## Table of gap between filled and empty levels and maximum atomic spin moment for point defects in crystals that contain scandium

14 point defects in crystals that contain scandium with their gap between filled and empty levels and maximum atomic spin moment, calculated with LDA in SIESTA. The structures used had been relaxed with r2SCAN.

```
crystal     crystal structure                                      defect  gap between filled and empty levels (eV)  max. spin moment of an atom (μB)
SrSc2O4                  Cmcm                Sc vacancy, cell of 41 atoms                                      0.00                             0.700
ScInO3                    R-3                Sc vacancy, cell of 39 atoms                                      0.00                             0.524
Sc2AsPO8                I-4m2  Sc vacancy (site 1 of 2), cell of 35 atoms                                      0.00                             0.466
Sc2TaNbO8                  P2           Nb interstitial, cell of 25 atoms                                      0.00                             0.503
MgScGaO4                  R3m                Sc vacancy, cell of 27 atoms                                      0.00                             0.600
ScTaO4                   P2/c                  Mo-doped, cell of 24 atoms                                      0.00                             0.682
ScZn3GaO6                 R3m  Zn vacancy (site 3 of 3), cell of 32 atoms                                      0.00                             0.427
Sc2AlInO6                  R3                Al vacancy, cell of 39 atoms                                      0.07                             0.453
Sc2SiGeO7                  Cm                                     14.3% N                                      0.11                             0.673
ScInN2                 Pmc2_1                In vacancy, cell of 31 atoms                                      0.15                             0.590
Sc3Al4GaN8                 Cm  Al vacancy (site 1 of 4), cell of 31 atoms                                      0.25                             0.385
ScAl2Ga3N6                 Cm                                     5.56% C                                      0.47                             0.633
MgSc2GeO6              P2_1/c                   P-doped, cell of 40 atoms                                      0.56                             0.609
ScAlN2                    R3m                Sc vacancy, cell of 27 atoms                                      0.57                             0.743
```

In this table, gap between filled and empty levels does not follow maximum atomic spin moment in any clear way.